Densities of states near the Fermi level of crystals that contain zinc

The table lists the densities of states near the Fermi level of 14 crystals that contain zinc, calculated with LDA in VASP. We relax all structures with r2SCAN before these calculations. The formula alone sets the mean atomic mass, so this column is not a calculated result.

| crystal | structure | mean atomic mass (u) | DOS within 0.2 eV of the Fermi level (states/eV per atom) |
|---|---|---|---|
| Hf4ZnPt | C2/m | 162.40 | 0.64 |
| LaZnAuAs2 | P3m1 | 110.22 | 0.07 |
| ZnPbSeS | P4/mmm | 95.90 | 0.23 |
| Sr2ZnPd2 | C2/c | 90.69 | 0.43 |
| SrZn3Ga | I4mm | 70.70 | 0.45 |
| Zn3As2 | Pn-3m | 69.20 | 0.22 |
| LaMg2Zn2 | I4/mmm | 63.66 | 0.89 |
| CaZn3Ga | I4mm | 61.19 | 0.39 |
| V2Zn5Fe | P-4m2 | 60.58 | 0.79 |
| V2Zn5Al | C222 | 56.97 | 1.00 |
| MgZn2 | C2/c | 51.69 | 0.26 |
| Zn3SiS | P3m1 | 51.26 | 0.16 |
| ZnAl4Ni | I422 | 38.67 | 0.35 |
| Zn2Al5 | C2/m | 37.95 | 0.37 |

V2Zn5Al has the highest density of states near the Fermi level in the table, at 1.00 states/eV per atom, and LaZnAuAs2 the lowest, at 0.07 states/eV per atom. We see no clear trend linking the mean atomic mass to the density of states near the Fermi level in these data. With a mean atomic mass of 61.19 u for CaZn3Ga and 60.58 u for V2Zn5Fe, the two match closely, yet their densities of states near the Fermi level differ clearly: 0.39 states/eV per atom against 0.79 states/eV per atom.